# Calculated density of states near the Fermi level and lattice parameter a for crystals with the rock-salt structure

Values of density of states near the Fermi level and lattice parameter a for 7 crystals with the rock-salt structure follow. They were calculated with r2SCAN in VASP.

```
crystal	DOS within 0.2 eV of the Fermi level (states/eV per atom)	a (Å)
TaO	0.615	4.474
ZrGe	0.221	5.475
AgBi	0.490	5.903
MgSn	0.585	5.933
ScBi	0.153	6.014
YBi	0.116	6.330
LaBi	0.085	6.663
```

In most cases a crystal with a higher density of states near the Fermi level has a smaller lattice parameter a. MgSn is an exception: its density of states near the Fermi level is higher than that of ZrGe (0.585 states/eV per atom against 0.221 states/eV per atom), yet its lattice parameter a is larger (5.933 Å against 5.475 Å). The series ScBi 0.153 states/eV per atom, YBi 0.116 states/eV per atom, LaBi 0.085 states/eV per atom changes one element down a group, and the density of states near the Fermi level drops with each step. For the 4 crystals that contain bismuth, the density of states near the Fermi level averages 0.211 states/eV per atom. The remaining crystals average 0.474 states/eV per atom.